## Crystals that contain platinum: density, volume per atom and formation energy

Given below are density, volume per atom and formation energy of 10 crystals that contain platinum, as calculated with PET-OMat-S using UPET 0.3.1. No calculation was needed for the mean atomic mass, which follows directly from the formula.

```
crystal      structure  density (g/cm³)  volume per atom (Å³)  formation energy (eV/atom)  mean atomic mass (u)
Fe2CoPtB4           Pm              9.8                  8.63                      -0.218                 51.12
Al3Ni2Pt        P4/mmm              8.4                 12.92                      -0.744                 65.57
FeNi3PtIr3       P-4m2             16.1                 12.96                      -0.008                125.46
Fe2CoNi2Pt3       Fmm2             13.8                 13.15                      -0.098                109.16
Zn4Ni3Pt            R3             10.0                 13.19                      -0.211                 79.08
Fe2CoPt5        I4/mmm             16.6                 14.34                      -0.199                143.25
PtMo              Pmma             15.7                 15.36                      -0.340                145.52
PdPt2Te3        Cmc2_1             10.9                 22.30                      -0.278                146.56
Tl2Pt           I4/mcm             14.2                 23.53                      -0.070                201.28
Y3ScPt4Bi4       P-43m             10.7                 25.02                      -0.981                160.66
```

The largest volume per atom is found for Y3ScPt4Bi4 (25.02 Å³), the smallest for Fe2CoPtB4 (8.63 Å³). A higher mean atomic mass mostly goes with a larger volume per atom here. Against this trend, the volume per atom of FeNi3PtIr3 (12.96 Å³) is smaller than that of Zn4Ni3Pt (13.19 Å³), even though the mean atomic mass of FeNi3PtIr3 (125.46 u) is higher than that of Zn4Ni3Pt (79.08 u). The mean atomic mass of PtMo (145.52 u) is close to that of PdPt2Te3 (146.56 u). Their volume per atom, however, is 15.36 Å³ and 22.30 Å³ respectively.